# Calculated Debye temperature and Poisson's ratio for crystals that contain arsenic

This table gathers calculated Debye temperature and Poisson's ratio for 10 crystals that contain arsenic. The calculations were done in VASP 6.6.1 with SG4.

| crystal | structure | elastic Debye temperature (K) | Poisson's ratio |
|---|---|---|---|
| InCdAsTe | R3m | 189.61 | 0.3288 |
| In2SbAs | P-4m2 | 207.09 | 0.3058 |
| In2SbAs | Pmm2 | 208.28 | 0.3032 |
| In2SbAs | Pmn2_1 | 208.36 | 0.3032 |
| InAs | zinc blende | 233.88 | 0.3023 |
| Ga2In5As7 | R3m | 247.74 | 0.2991 |
| Al4GaAs3N2 | I-4m2 | 443.08 | 0.2969 |
| AlTlAsP | R3m | 266.33 | 0.2921 |
| Al4GaSb2As3 | I-4m2 | 318.04 | 0.2787 |
| Al4GaAs3P2 | I-4m2 | 406.63 | 0.2746 |

- Of the crystals in the table, InCdAsTe has the highest Poisson's ratio, at 0.3288, and Al4GaAs3P2 has the lowest Poisson's ratio, at 0.2746.
- Crystals with a higher Poisson's ratio mostly have a lower Debye temperature.
- Al4GaAs3N2 and Al4GaSb2As3 go against this. Although Al4GaAs3N2 has the higher Poisson's ratio of the two, 0.2969 against 0.2787, its Debye temperature is higher, 443.08 K against 318.04 K.
- Among the crystals that contain indium, 6 in all, the mean Poisson's ratio is 0.3071, while the remaining crystals average 0.2856.

It is worth keeping in mind that such calculations cannot tell us whether each of these crystals can be made, and a few exist only on paper.